### Band gap and volume per atom in a set of crystals that contain selenium

The band gap and volume per atom tabulated here were calculated for 18 crystals that contain selenium. The calculations used vdW-DF-cx and were run in SIESTA 5.4.2.

\begin{tabular}{lrr}
\hline
crystal & band gap (eV) & volume per atom (Å³) \\
\hline
NbAgSe2O7 (Cmcm) & 1.206 & 13.689 \\
LiCrSeS (R3m) & 0.831 & 16.957 \\
LiMo6Se8 (R-3) & 0.000 & 20.169 \\
NbSeS (P-3m1) & 0.000 & 20.226 \\
La2SeO2 (P-3m1) & 2.392 & 20.493 \\
TiSeS (P6\_3mc) & 0.000 & 20.506 \\
AlInCu2SeS3 (P1) & 0.755 & 20.813 \\
Pt3TeSe4S (Cm) & 0.000 & 21.126 \\
LiNbSe3 (R-3c) & 0.000 & 22.354 \\
Ge4Se3S (Pm) & 0.661 & 22.518 \\
Hf3Se2S4 (P3m1) & 0.512 & 22.619 \\
GeSe (Pnma) & 0.618 & 23.656 \\
Mg2HfGeSe6 (R3) & 0.000 & 23.887 \\
WSnSe4 (P2/m) & 0.000 & 24.055 \\
SrAl2Se4 (Cccm) & 3.075 & 26.723 \\
Zn6Te5Se (P3m1) & 0.954 & 27.429 \\
PbSe (Cmcm) & 0.713 & 28.644 \\
Cd4TeSe3 (Cm) & 0.466 & 29.701 \\
\hline
\end{tabular}

Of the crystals listed, Cd4TeSe3 has the largest volume per atom, at 29.701 Å³, and NbAgSe2O7 the smallest volume per atom, at 13.689 Å³. No clear relationship between the band gap and the volume per atom emerges from this table. If the table is divided according to whether the crystals contain niobium, the 3 that do have a mean volume per atom of 18.756 Å³ and the rest 23.286 Å³.